## Results for films with (100) faces: electron affinity, mean nearest-neighbour distance and minimum direct gap

Listed below are the electron affinity, mean nearest-neighbour distance and minimum direct gap of 8 films with (100) faces. The numbers come from calculations with PBEsol as the method and Quantum ESPRESSO 7.5 as the code.

| crystal | crystal structure | film | electron affinity (eV) | mean nearest-neighbour distance (Å) | minimum direct gap (eV) |
|---|---|---|---|---|---|
| GaInAs2(100) | Pmn2_1 | 4.2 Å | 3.7 | 2.457 | 1.555 |
| Sc2GeTe4(100) | I-4m2 | 14.6 Å | 4.4 | 2.805 | 0.547 |
| HfTiO4(100) | C2/m | 10.1 Å | 3.7 | 1.938 | 2.602 |
| Sc2O3(100) | C2/m | 17.2 Å | 2.5 | 2.054 | 3.529 |
| BaZrS3(100) | Pnma | 10.6 Å | 4.9 | 2.586 | 0.941 |
| Cd5TeSe2S2(100) | I-4m2 | 4.3 Å | 3.8 | 2.519 | 1.582 |
| Al2B3N5(100) | C2 | 12.5 Å | 2.2 | 1.585 | 3.566 |
| TaNbO5(100) | Pmn2_1 | 9.6 Å | 4.1 | 1.873 | 2.185 |

The mean nearest-neighbour distance and the minimum direct gap move mostly in opposite directions: a larger mean nearest-neighbour distance usually goes with a smaller minimum direct gap. The mean nearest-neighbour distance of Sc2O3(100) is larger than that of TaNbO5(100), 2.054 Å compared with 1.873 Å, and still its minimum direct gap is larger: 3.529 eV for Sc2O3(100), 2.185 eV for TaNbO5(100).